The table below lists the volume per atom, formation energy and minimum direct gap of 12 crystals that contain boron, calculated with PBEsol in VASP 6.6.1. Unlike the other columns, the mean atomic mass comes from the formula alone and not from the calculations.

```
crystal,structure,volume per atom (Å³),formation energy (eV/atom),minimum direct gap (eV),mean atomic mass (u)
B5Sb2P3,R3m,14.03,0.045,1.33,39.0
YInB2N4,P2/m,13.12,-0.879,2.27,35.2
GaIn4BN6,P3,12.76,-0.148,0.28,52.0
BP,wurtzite,11.55,-0.427,2.68,20.9
VCd2BO6,R3,11.20,-1.830,2.53,38.3
YGaBN3,Cm,10.91,-0.789,0.94,35.2
In3BN4,R-3m,10.78,0.557,0.54,51.4
MgAgBO3,P6_3/mmc,10.46,-1.953,1.36,31.8
ScAl2BN4,P3m1,10.27,-1.167,2.31,20.7
Nb2B2SO7,Cm,10.00,-2.295,1.18,29.3
Al3Ga2BN6,P31m,9.85,-1.110,3.37,26.3
ScGaB2N4,Cm,9.01,-0.765,2.05,24.0
```

The minimum direct gap is largest for Al3Ga2BN6 and smallest for GaIn4BN6, with values of 3.37 eV and 0.28 eV. The minimum direct gap and the mean atomic mass tend to move in opposite directions: a larger minimum direct gap usually comes with a lower mean atomic mass.

For VCd2BO6 (minimum direct gap 2.53 eV, mean atomic mass 38.3 u) and Nb2B2SO7 (minimum direct gap 1.18 eV, mean atomic mass 29.3 u), the tendency fails: the larger minimum direct gap belongs to VCd2BO6, yet its mean atomic mass is higher. A similar minimum direct gap does not mean a similar mean atomic mass here: YInB2N4 and ScAl2BN4 have minimum direct gaps of 2.27 eV and 2.31 eV, but mean atomic masses of 35.2 u and 20.7 u. The 3 crystals that contain indium have a mean minimum direct gap of 1.03 eV, and the others one of 1.97 eV.

Some of the crystals here exist only on paper, and calculations of this kind cannot show whether all of them can be made.